We have now calculated the volume per atom and density for 8 crystals of four elements, using MACE-MPA-0 in MACE, and the results are collected in the table. We did not calculate the mean atomic mass. It is simply worked out from the formula.

\begin{tabular}{lrrr}
\hline
crystal & volume per atom (Å³) & density (g/cm³) & mean atomic mass (u) \\
\hline
NaGa2AgTe4 (I-4) & 33.6 & 4.8 & 98 \\
Ca4BiSbO (I4mm) & 26.9 & 4.5 & 72 \\
BaSrTi2Se6 (P4/mmm) & 25.5 & 5.2 & 79 \\
CoRuWMo (Pmmm) & 14.0 & 13.0 & 110 \\
Ni3PdSi2Ge2 (Pm) & 13.5 & 7.4 & 60 \\
La2ScFeO6 (R-3) & 13.0 & 6.1 & 47 \\
Hf2TiGeO8 (Pmmm) & 11.5 & 7.3 & 50 \\
ZrSi2GeO8 (I-4) & 9.9 & 4.9 & 29 \\
\hline
\end{tabular}

On the whole, the volume per atom follows the mean atomic mass upward, although some crystals may not fit the trend. Compare CoRuWMo with Ca4BiSbO. The mean atomic mass is higher for CoRuWMo (110 u against 72 u), but the volume per atom of CoRuWMo is smaller (14.0 Å³ against 26.9 Å³). Splitting the table, we find a mean volume per atom of 11.6 Å³ for the 3 crystals that contain germanium and 22.6 Å³ for the others.